### Mean nearest-neighbour distance, density of states near the Fermi level and formation energy of crystals of four elements

Here we look at 14 crystals of four elements. For each one, the mean nearest-neighbour distance, density of states near the Fermi level and formation energy were computed with PBEsol, using VASP, and the results are collected in the table.

| crystal | structure | mean nearest-neighbour distance (Å) | DOS within 0.2 eV of the Fermi level (states/eV per atom) | formation energy (eV/atom) |
|---|---|---|---|---|
| ScVAlC | P-6m2 | 2.289 | 0.511 | -0.4980 |
| ZrTiVSi6 | P2 | 2.538 | 0.348 | -0.5848 |
| ZrNb3WC5 | R3m | 2.216 | 0.315 | -0.5500 |
| ZrTiSiGe | Pmmm | 2.703 | 0.525 | -0.5901 |
| ZrHfSnSe6 | P3m1 | 2.729 | 0.392 | -0.7627 |
| CdSiPbTe4 | R3m | 2.925 | 0.545 | -0.0859 |
| Hf3NbAlSi3 | Pm | 2.554 | 0.250 | -0.7448 |
| KCuWCl6 | F-43m | 2.553 | 0.712 | -0.7668 |
| Nb3AlPtW3 | R3 | 2.585 | 1.190 | -0.1666 |
| Hf3TiAlSi3 | Pm | 2.549 | 0.415 | -0.7524 |
| Mg4CdPdAs4 | Pm | 2.625 | 0.296 | -0.4192 |
| Zr2HfAl2N5 | R-3m | 2.134 | 0.230 | -1.5779 |
| CdAu2SnTe4 | I-42m | 2.732 | 0.140 | -0.1170 |
| Au2GeCO | Amm2 | 2.020 | 0.274 | 0.3861 |

Plotting density of states near the Fermi level against mean nearest-neighbour distance for these crystals would give no clear trend.